### Films with (10-10) faces that contain phosphorus: ionisation energy, minimum direct gap, surface energy and mean nearest-neighbour distance

Below are 10 films with (10-10) faces that contain phosphorus with their ionisation energy, minimum direct gap, surface energy and mean nearest-neighbour distance, all computed with PBE using the unnamed plane-wave code.

```
crystal               crystal structure    film  ionisation energy (eV)  minimum direct gap (eV)  surface energy (J/m²)  mean nearest-neighbour distance (Å)
LiMgP(10-10)                      P-62m  17.0 Å                    3.81                     0.86                    0.9                                2.540
AlP(10-10)                     wurtzite  13.5 Å                    5.69                     1.94                    0.8                                2.346
Al6As5P(10-10)                     P31m   6.0 Å                    5.49                     1.35                    0.7                                2.432
GaP(10-10)                     wurtzite  13.5 Å                    5.24                     1.50                    0.6                                2.349
Ga5InAs3P3(10-10)                  P31m  12.0 Å                    5.15                     1.28                    0.5                                2.407
AlGa2In3As3P3(10-10)               P31m   6.2 Å                    5.31                     1.23                    0.4                                2.452
In6SbAs2P3(10-10)                  P31m  13.0 Å                    4.93                     0.74                    0.4                                2.602
Ga6Sb3AsP2(10-10)                  P31m  12.5 Å                    4.64                     0.59                    0.3                                2.462
In6Sb3AsP2(10-10)                  P31m  13.4 Å                    4.68                     0.46                    0.3                                2.655
Al3In3Sb2AsP3(10-10)               P31m  18.9 Å                    4.43                     0.63                    0.2                                2.519
```

In this table, a larger minimum direct gap usually comes with a smaller mean nearest-neighbour distance. The tendency fails for LiMgP(10-10) compared with Ga6Sb3AsP2(10-10). Its minimum direct gap is larger (0.86 eV against 0.59 eV), but its mean nearest-neighbour distance is larger (2.540 Å against 2.462 Å). If the table is split, the 4 crystals that contain antimony come to a mean minimum direct gap of 0.60 eV, the rest to 1.36 eV. AlP(10-10) has the largest minimum direct gap in the table (1.94 eV), and In6Sb3AsP2(10-10) has the smallest minimum direct gap (0.46 eV).